### A table of band gaps for crystals that contain oxygen

Using GPAW with PBE, the band gaps were calculated for 10 crystals that contain oxygen, and the table below gives the values. The crystal structures had been relaxed beforehand with PBEsol. The mean atomic mass in the table is not a result of the calculations but follows from the formula. As a rule, the band gaps obtained with PBE are smaller than measured band gaps.

```json
[
  {"crystal": "Mg4GeSnSe4O4 (Cm)", "mean atomic mass (u)": 48, "band gap (eV)": 0.5},
  {"crystal": "Ba3SiO5 (I4/mcm)", "mean atomic mass (u)": 58, "band gap (eV)": 3.4},
  {"crystal": "LiMg2O4 (Imma)", "mean atomic mass (u)": 17, "band gap (eV)": 0.0},
  {"crystal": "YScO3 (Pnma)", "mean atomic mass (u)": 36, "band gap (eV)": 4.6},
  {"crystal": "BaSr2Nb3O9 (P4/mmm)", "mean atomic mass (u)": 49, "band gap (eV)": 0.0},
  {"crystal": "BaCaZr2O6 (P4/mmm)", "mean atomic mass (u)": 46, "band gap (eV)": 3.3},
  {"crystal": "SrNbO3 (cubic perovskite)", "mean atomic mass (u)": 46, "band gap (eV)": 0.0},
  {"crystal": "GaIn3O6 (R32)", "mean atomic mass (u)": 51, "band gap (eV)": 1.4},
  {"crystal": "SrCaMn2O5 (Pmmm)", "mean atomic mass (u)": 35, "band gap (eV)": 0.0},
  {"crystal": "Mg2ZrTiO6 (I4/m)", "mean atomic mass (u)": 28, "band gap (eV)": 2.6}
]
```

Comparing band gap with mean atomic mass across the table reveals no clear pattern. Taken on their own, the 3 crystals that contain strontium give a mean band gap of 0.0 eV, against 2.3 eV for the rest.